## Computed values for crystals that contain lead: volumes per atom

The table below gives the volumes per atom of 20 crystals that contain lead, calculated with PBEsol in SIESTA. Unlike the other values, the mean atomic mass is fixed by the formula and was not calculated.

| crystal | structure | volume per atom (Å³) | mean atomic mass (u) |
|---|---|---|---|
| Li8PbO6 | R-3 | 9.517 | 23.9 |
| Ca2HfPbO6 | P4/mmm | 14.180 | 56.2 |
| PbTiO3 | cubic perovskite | 12.149 | 60.6 |
| ScNbPb2O6 | P4/mmm | 13.355 | 64.8 |
| TaAlPb2O6 | Fm-3m | 12.054 | 71.8 |
| ScPb2AsS6 | Fm-3m | 22.515 | 72.7 |
| ScPb2BiO6 | Amm2 | 14.862 | 76.4 |
| GePbO2 | Cmc2_1 | 15.923 | 78.0 |
| CdWPb2O6 | Imm2 | 14.598 | 80.7 |
| ZnPbS2 | P4/mmm | 21.554 | 84.2 |
| WPb2O5 | Pnma | 14.162 | 84.8 |
| HfPbSO2 | P4/mmm | 17.171 | 89.9 |
| PbBrF | P4/nmm | 21.375 | 102.0 |
| SrPbP | P-6m2 | 28.573 | 108.6 |
| GePb2C | Cm | 25.116 | 124.8 |
| Pb2SeS | Pmm2 | 27.639 | 131.4 |
| SnPb3Te2Se2 | C2/m | 30.686 | 144.2 |
| SnPb4Te5 | C2/m | 33.398 | 158.6 |
| YPb3 | Cu3Au type | 28.133 | 177.6 |
| HgRhPb4 | I422 | 24.749 | 188.7 |

There is a general tendency for a larger volume per atom to be accompanied by a higher mean atomic mass. One departure from the tendency involves ScPb2AsS6 and WPb2O5. Although ScPb2AsS6 has the larger volume per atom of the two, at 22.515 Å³ against 14.162 Å³, its mean atomic mass of 72.7 u is lower than the 84.8 u of WPb2O5. Of the crystals listed, 10 contain oxygen. Their mean volume per atom is 13.797 Å³, compared with 26.374 Å³ for the others. With volumes per atom of 28.573 Å³ and 28.133 Å³, SrPbP and YPb3 are hardly distinguishable by volume per atom, yet the mean atomic mass is 108.6 u for the one and 177.6 u for the other. Of the crystals listed, SnPb4Te5 has the largest volume per atom (33.398 Å³) and Li8PbO6 the smallest volume per atom (9.517 Å³).

These results say nothing about whether each crystal can be synthesised, and some of the structures exist only in theory.